Listed are 9 crystals of the CsCl type with their Fermi velocity and lattice parameter a, as calculated with r2SCAN in the unnamed code.

```json
[
  {"crystal": "ZrTa", "mean Fermi velocity (×10⁵ m/s)": 4.286, "a (Å)": 3.43},
  {"crystal": "GdCd", "mean Fermi velocity (×10⁵ m/s)": 4.797, "a (Å)": 3.76},
  {"crystal": "AuPt", "mean Fermi velocity (×10⁵ m/s)": 5.043, "a (Å)": 3.20},
  {"crystal": "ZrRh", "mean Fermi velocity (×10⁵ m/s)": 5.711, "a (Å)": 3.28},
  {"crystal": "NiSn", "mean Fermi velocity (×10⁵ m/s)": 6.184, "a (Å)": 3.16},
  {"crystal": "CaPd", "mean Fermi velocity (×10⁵ m/s)": 7.054, "a (Å)": 3.50},
  {"crystal": "MgRh", "mean Fermi velocity (×10⁵ m/s)": 7.413, "a (Å)": 3.09},
  {"crystal": "CaHg", "mean Fermi velocity (×10⁵ m/s)": 8.723, "a (Å)": 3.76},
  {"crystal": "InBi", "mean Fermi velocity (×10⁵ m/s)": 11.801, "a (Å)": 3.87}
]
```

The table shows no clear relation between lattice parameter a and Fermi velocity. The Fermi velocity ranges from 4.286 ×10⁵ m/s for ZrTa to 11.801 ×10⁵ m/s for InBi.